So what's in the table: 10 crystals that contain germanium, with band gap and formation energy for each, worked out using PBE in GPAW.

```
crystal        structure  band gap (eV)  formation energy (eV/atom)
GeSn4C3            P-43m           0.00                       0.782
SiGe9                 Cm           0.00                       0.008
ZrWGe4                P2           0.00                      -0.224
Ge2Se3S               C2           1.72                      -0.277
CoNiPd2Si2Ge2         Pm           0.00                      -0.391
Zr3HfSi2Ge2           Pm           0.00                      -0.836
Na2ZnGeO4           C2/m           1.77                      -1.598
ZrSiGe2O8             P3           3.63                      -2.241
ZrTi2GeO8           Imm2           1.49                      -2.707
ZrHfSiGeO8         I-4m2           4.58                      -2.804
```

Crystals with a larger band gap mostly have a lower formation energy. Ge2Se3S and Zr3HfSi2Ge2 don't follow the trend. The band gap of Ge2Se3S is 1.72 eV, that of Zr3HfSi2Ge2 0.00 eV, yet Ge2Se3S has the higher formation energy: -0.277 eV/atom against -0.836 eV/atom. Averaged over the 4 crystals that contain oxygen, band gap comes to 2.87 eV. For all the others it's 0.29 eV.